In this experiment the elastic constant C13, elastic constant C44, longitudinal speed of sound and minimum optical phonon frequency of 10 crystals of space group P-62m were computed with PET-OMat-S, and UPET was used for all runs. The table collects the results.

```json
[
  {"crystal": "Ca3Ag3SbAs2", "C13 (GPa)": 40.6, "C44 (GPa)": 34, "longitudinal speed of sound (km/s)": 4.12, "min. optical phonon at Γ (cm⁻¹)": 57.4},
  {"crystal": "ThNiPb", "C13 (GPa)": 74.5, "C44 (GPa)": 36, "longitudinal speed of sound (km/s)": 3.31, "min. optical phonon at Γ (cm⁻¹)": 43.8},
  {"crystal": "LiRuP", "C13 (GPa)": 104.6, "C44 (GPa)": 77, "longitudinal speed of sound (km/s)": 6.15, "min. optical phonon at Γ (cm⁻¹)": 160.0},
  {"crystal": "Zr3Ti3SiGe2", "C13 (GPa)": 91.5, "C44 (GPa)": 91, "longitudinal speed of sound (km/s)": 6.00, "min. optical phonon at Γ (cm⁻¹)": 136.0},
  {"crystal": "Ti3V3Si2Ge", "C13 (GPa)": 124.0, "C44 (GPa)": 91, "longitudinal speed of sound (km/s)": 6.87, "min. optical phonon at Γ (cm⁻¹)": 142.4},
  {"crystal": "TiNbSi", "C13 (GPa)": 119.2, "C44 (GPa)": 105, "longitudinal speed of sound (km/s)": 6.98, "min. optical phonon at Γ (cm⁻¹)": 163.6},
  {"crystal": "VCoSi", "C13 (GPa)": 154.6, "C44 (GPa)": 130, "longitudinal speed of sound (km/s)": 7.19, "min. optical phonon at Γ (cm⁻¹)": 107.1},
  {"crystal": "NbCoSi", "C13 (GPa)": 167.6, "C44 (GPa)": 132, "longitudinal speed of sound (km/s)": 6.61, "min. optical phonon at Γ (cm⁻¹)": 96.9},
  {"crystal": "Ta6Si2B", "C13 (GPa)": 135.3, "C44 (GPa)": 136, "longitudinal speed of sound (km/s)": 5.19, "min. optical phonon at Γ (cm⁻¹)": 69.5},
  {"crystal": "TaMnSi", "C13 (GPa)": 140.9, "C44 (GPa)": 157, "longitudinal speed of sound (km/s)": 5.69, "min. optical phonon at Γ (cm⁻¹)": 117.8}
]
```

In most pairs of crystals, the one with the higher minimum optical phonon frequency also has the higher longitudinal speed of sound. LiRuP and VCoSi go against this tendency: LiRuP has the higher minimum optical phonon frequency (160.0 cm⁻¹ against 107.1 cm⁻¹), yet its longitudinal speed of sound is lower, 6.15 km/s against 7.19 km/s. A further exception is Zr3Ti3SiGe2: its minimum optical phonon frequency of 136.0 cm⁻¹ is higher than that of NbCoSi (96.9 cm⁻¹), yet its longitudinal speed of sound of 6.00 km/s is lower than that of NbCoSi, which is 6.61 km/s. A mean minimum optical phonon frequency of 147.3 cm⁻¹ is found for the 3 crystals that contain titanium, compared with 93.2 cm⁻¹ for all others.

These results say nothing about whether every crystal listed can be made. Some are known only from calculations.